Calculated with PBEsol in VASP, the volume per atom, net spin moment per atom and density of states near the Fermi level of 12 crystals of space group R-3c are listed here.

\begin{tabular}{lrrr}
\hline
crystal & volume per atom (Å³) & net moment per atom (μB) & DOS within 0.2 eV of the Fermi level (states/eV per atom) \\
\hline
MnBO3 & 8.9 & 0.800 & 0.25 \\
ScTiO3 & 10.7 & 0.194 & 0.45 \\
FeSe3C & 16.0 & 0.301 & 0.49 \\
LaVO3 & 11.7 & 0.400 & 0.56 \\
InFeO3 & 10.2 & 0.485 & 0.60 \\
TiBO3 & 9.2 & 0.200 & 0.63 \\
NiCl3 & 18.5 & 0.186 & 0.67 \\
YFeO3 & 10.4 & 0.538 & 0.68 \\
Mn2Te3 & 22.0 & 0.000 & 0.74 \\
Cu2F3 & 11.5 & 0.200 & 0.84 \\
Cu2Br3 & 20.9 & 0.122 & 0.96 \\
Co3C & 9.2 & 0.545 & 1.15 \\
\hline
\end{tabular}

At the ends of the net spin moment per atom range stand Mn2Te3, with 0.000 μB, and MnBO3, with 0.800 μB. Where the net spin moment per atom is larger, the volume per atom is mostly smaller.

The tendency fails for FeSe3C and ScTiO3: net spin moment per atom 0.301 μB against 0.194 μB, volume per atom 16.0 Å³ against 10.7 Å³. The crystal with the larger net spin moment per atom, FeSe3C, has the larger volume per atom. The net spin moment per atom averages 0.436 μB among the 6 crystals that contain oxygen and 0.226 μB among the rest.